Elastic constant C13, minimum optical phonon frequency, mean nearest-neighbour distance and elastic constant C11 for crystals that contain lanthanum

Listed below are 17 crystals that contain lanthanum. For each, the elastic constant C13, minimum optical phonon frequency, mean nearest-neighbour distance and elastic constant C11 were calculated with SevenNet-l3i5, using SevenNet 0.13.0.

| crystal | structure | C13 (GPa) | min. optical phonon at Γ (cm⁻¹) | mean nearest-neighbour distance (Å) | C11 (GPa) |
|---|---|---|---|---|---|
| NaLaRu2O6 | P4/mmm | 135.7 | -74.87 | 2.124 | 270 |
| LaYMn2O6 | P-3m1 | 117.5 | 83.19 | 2.032 | 198 |
| LaY2TiO6 | P3m1 | 108.6 | 52.87 | 2.241 | 125 |
| NaLaHf2O6 | P4/mmm | 105.4 | -84.08 | 2.209 | 317 |
| La2YAl3O9 | P-3m1 | 103.8 | -162.11 | 2.041 | 368 |
| LaTi2BiO6 | P4/mmm | 103.5 | -93.39 | 2.129 | 279 |
| NaLaZr2O6 | P4/mmm | 100.6 | -113.67 | 2.240 | 289 |
| La2TiFeO6 | P4/mmm | 98.0 | -222.09 | 2.111 | 206 |
| La2MgSiO6 | R-3 | 95.8 | 29.62 | 1.974 | 199 |
| LaIn3B4O12 | R32 | 95.0 | -32.24 | 1.553 | 236 |
| CsLaIrO4 | I4mm | 86.6 | 41.31 | 2.192 | 172 |
| LaLuO3 | P3m1 | 75.9 | 89.47 | 2.286 | 192 |
| LaYSc2O6 | P3m1 | 73.2 | 65.32 | 2.189 | 188 |
| La2ScAlO6 | R3 | 51.6 | 109.36 | 2.068 | 230 |
| LaTa2TlO7 | P4/mmm | 49.5 | -38.50 | 2.127 | 238 |
| La2MnFeSi2 | P-4m2 | 45.0 | 79.91 | 2.587 | 117 |
| La2SnPbO6 | R-3 | 44.9 | 69.41 | 2.205 | 174 |

The minimum optical phonon frequency ranges from -222.09 cm⁻¹ for La2TiFeO6 to 109.36 cm⁻¹ for La2ScAlO6. Crystals with a higher elastic constant C11 mostly have a lower minimum optical phonon frequency. This is a tendency, and exceptions occur.

La2ScAlO6 and CsLaIrO4 form an exception. The elastic constant C11 of La2ScAlO6 is 230 GPa, against 172 GPa for CsLaIrO4. The minimum optical phonon frequency of La2ScAlO6 is 109.36 cm⁻¹, which is higher than the 41.31 cm⁻¹ of CsLaIrO4. NaLaRu2O6 is a further exception. Its elastic constant C11 is higher than that of La2TiFeO6, at 270 GPa against 206 GPa. Its minimum optical phonon frequency is nevertheless higher, at -74.87 cm⁻¹ against -222.09 cm⁻¹. Among the crystals, 3 contain sodium. Their mean minimum optical phonon frequency is -90.87 cm⁻¹, against 5.15 cm⁻¹ for the rest.

The phonon frequencies below follow the usual convention for imaginary modes. A negative value marks an imaginary frequency. It means the structure, in this form, is not stable.